### Calculated distance to the site's neighbours and change in volume per atom of point defects in crystals that contain carbon

The 14 point defects in crystals that contain carbon in the table were treated with MACE-MPA-0 in MACE, and their distance to the site's neighbours and change in volume per atom are given as calculated.

\begin{tabular}{lrrrr}
\hline
crystal & crystal structure & defect & mean distance to neighbours (Å) & change in volume (\%) \\
\hline
Y3InC & Pm-3m & 25\% N & 2.439 & -0.990 \\
In2CO & P3m1 & H-doped, cell of 36 atoms & 2.382 & 0.393 \\
TiTa2NbC4 & Cmmm & 12.5\% B & 2.246 & 1.199 \\
HfTiC & R3m & 14.3\% P, +0.5\% biaxial strain in the (0001) plane & 2.425 & 0.526 \\
TiTa3Al2C2 & P3m1 & N-doped, cell of 32 atoms & 2.181 & -0.414 \\
Zr3Ta2C5 & R-3m & 5\% N & 2.320 & -0.531 \\
LiC6 & P6/mmm & B-doped, cell of 28 atoms & 1.491 & 3.870 \\
Si4SnC5 & Cm & N-doped, cell of 30 atoms & 1.848 & -0.585 \\
NbSiC2 & P6\_3mc & Al-doped, cell of 32 atoms & 2.046 & 0.329 \\
SnC & zinc blende & 6.25\% B & 1.825 & -3.851 \\
HfNb3C2N2 & P-6m2 & B-doped, cell of 32 atoms & 2.292 & 0.778 \\
TiAl2W3C2 & P3m1 & Ta-doped, cell of 32 atoms & 2.140 & 0.490 \\
Nb2AlC & P6\_3/mmc & 5.56\% Sn & 3.046 & 0.457 \\
Si2GeC & P3m1 & 25\% Ga & 2.429 & 0.334 \\
\hline
\end{tabular}

Ranked by change in volume per atom, the crystals show no orderly sequence in distance to the site's neighbours. The change in volume per atom ranges from −3.851 % for SnC with 6.25% B to 3.870 % for B-doped LiC6.